Calculations with r2SCAN in VASP supplied the ionisation energy and electron affinity of the 9 sheets that contain molybdenum shown in the table. A relaxation with PBEsol preceded these calculations and supplied the crystal structures.

```
crystal    ionisation energy (eV)  electron affinity (eV)
WMoTe4                       4.90                   3.614
MoTe2                        4.99                   3.685
Mo3Te2Se4                    5.23                   3.701
MoSe2                        5.50                   3.817
MoSeS                        5.75                   4.021
WMoSe4                       5.22                   5.178
ZrMo2O8                      9.21                   5.499
HfMoSnS6                     5.84                   5.567
WMoS4                        5.87                   5.822
```

Where the electron affinity is larger, the ionisation energy is usually higher too. One departure from the trend concerns WMoSe4 and MoSe2. The electron affinity is 5.178 eV for WMoSe4 and 3.817 eV for MoSe2, while the ionisation energy is 5.22 eV and 5.50 eV respectively, so the ionisation energy of WMoSe4 is lower.

The ionisation energy ranges from 4.90 eV for WMoTe4 to 9.21 eV for ZrMo2O8. The mean ionisation energy is 5.04 eV for the 3 crystals that contain tellurium and 6.23 eV for all other crystals in the table. A close match in electron affinity between ZrMo2O8 (5.499 eV) and HfMoSnS6 (5.567 eV) does not extend to the ionisation energy, which is 9.21 eV and 5.84 eV respectively.